I ran AM05 calculations in SIESTA for 19 crystals that contain oxygen, and the table collects their shear modulus and elastic constant C33.

| crystal | structure | shear modulus (GPa) | C33 (GPa) |
|---|---|---|---|
| AgAu3O2 | R-3m | 9.8 | 103.2 |
| Ba2ZrHfO6 | P4/mmm | 102.7 | 321.4 |
| Ba2ZrSnO6 | P4/mmm | 95.8 | 291.7 |
| HfO2 | rutile | 106.8 | 482.8 |
| BAsO4 | I-4 | 40.1 | 103.8 |
| Ga2CdO4 | I-4 | 24.6 | 62.6 |
| TiSiO4 | I-4m2 | 91.7 | 294.9 |
| Rb3K3Cu2O2 | P-4m2 | 12.4 | 41.5 |
| BaSr2Nb3O9 | P-3m1 | 95.8 | 283.8 |
| BaSnO3 | R-3 | 36.9 | 120.7 |
| Bi2SeO2 | I4/mmm | 35.5 | 122.0 |
| LiNbO3 | R3c | 63.0 | 220.3 |
| TiSnO3 | P4mm | 38.4 | 50.2 |
| Cu3AgO2 | R-3m | 8.3 | 130.8 |
| La2O3 | P-3m1 | 49.6 | 132.2 |
| NiO | R-3m | 74.8 | 273.9 |
| BBiO4 | I-4 | 12.6 | 32.6 |
| ZrO2 | P4_2/nmc | 80.0 | 333.9 |
| GeO2 | rutile | 111.0 | 487.6 |

Shear modulus ranges from 8.3 GPa for Cu3AgO2 up to 111.0 GPa for GeO2. As a rule, the higher the elastic constant C33, the higher the shear modulus, although the trend is not strict.

One case against the trend: for Cu3AgO2 the elastic constant C33 is 130.8 GPa and the shear modulus is 8.3 GPa, for TiSnO3 the elastic constant C33 is 50.2 GPa and the shear modulus is 38.4 GPa. The higher elastic constant C33 here comes with the lower shear modulus. With almost equal elastic constants C33, 130.8 GPa for Cu3AgO2 and 132.2 GPa for La2O3, the two still differ clearly in shear modulus: 8.3 GPa against 49.6 GPa. Averaged over the 3 crystals that contain zirconium, the shear modulus is 92.8 GPa, against 50.7 GPa for the rest.